# Electron affinity and band gap of films that contain oxygen

Calculations with LAK in VASP 6.6.1 were performed for 10 films that contain oxygen, and the resulting electron affinity and band gap are collected in the table below. Relaxation of the crystal structures had been carried out with PBEsol in advance.

| crystal | crystal structure | film | electron affinity (eV) | band gap (eV) |
|---|---|---|---|---|
| SrLaGaO4(100) | I4mm | 7.7 Å | 1.5 | 3.36 |
| CsSbO2(001) | C2/c | 7.1 Å | 1.7 | 2.86 |
| MgO(110) | rock salt | 10.4 Å | 2.4 | 2.52 |
| LiAlO2(001) | P4_12_12 | 4.7 Å | 2.4 | 4.02 |
| NaNO2(100) | Imm2 | 5.3 Å | 2.9 | 2.72 |
| MgPbO2(100) | P4/nmm | 8.0 Å | 2.9 | 2.13 |
| Ta2O5(010) | Cmmm | 6.5 Å | 3.3 | 2.62 |
| InAgO2(11-20) | R-3m | 9.9 Å | 4.4 | 0.91 |
| TiO2(101) | – | 10 Å, O at the surface | 4.5 | 2.63 |
| TiSiO4(110) | Imm2 | 9.7 Å | 5.4 | 1.00 |

The largest band gap in the table is found for LiAlO2(001) (4.02 eV), the smallest for InAgO2(11-20) (0.91 eV). As a rule, the crystals with the larger electron affinity are those with the smaller band gap. An exception is found in TiO2(101) and MgPbO2(100): TiO2(101) has the larger electron affinity of the two (4.5 eV against 2.9 eV), yet its band gap is larger than that of MgPbO2(100) (2.63 eV against 2.13 eV).